# Crystals of space group I-4 that contain selenium: calculated volume per atom, formation energy and lattice parameter c

Using WC in GPAW, we calculate the volume per atom, formation energy and lattice parameter c for each of 6 crystals of space group I-4 that contain selenium. The table shows the values.

<table>
<tr><th>crystal</th><th>volume per atom (Å³)</th><th>formation energy (eV/atom)</th><th>c (Å)</th></tr>
<tr><td>TlCu2BSe4</td><td>20.7</td><td>-0.1403</td><td>10.991</td></tr>
<tr><td>InCu2BSe4</td><td>20.2</td><td>-0.2477</td><td>10.818</td></tr>
<tr><td>GaCu2BSe4</td><td>19.1</td><td>-0.2888</td><td>10.471</td></tr>
<tr><td>CdCuAgSiSe4</td><td>23.5</td><td>-0.3345</td><td>11.191</td></tr>
<tr><td>AlCu2BSe4</td><td>19.0</td><td>-0.3618</td><td>10.450</td></tr>
<tr><td>CdAgAuSiSe4</td><td>25.0</td><td>-0.2490</td><td>11.768</td></tr>
</table>

Of all entries, CdAgAuSiSe4 shows the largest lattice parameter c (11.768 Å) and AlCu2BSe4 the smallest lattice parameter c (10.450 Å). The ranking by volume per atom repeats the ranking by lattice parameter c exactly. Going down the group in the series AlCu2BSe4 10.450 Å, GaCu2BSe4 10.471 Å, InCu2BSe4 10.818 Å, TlCu2BSe4 10.991 Å, the lattice parameter c increases at every step.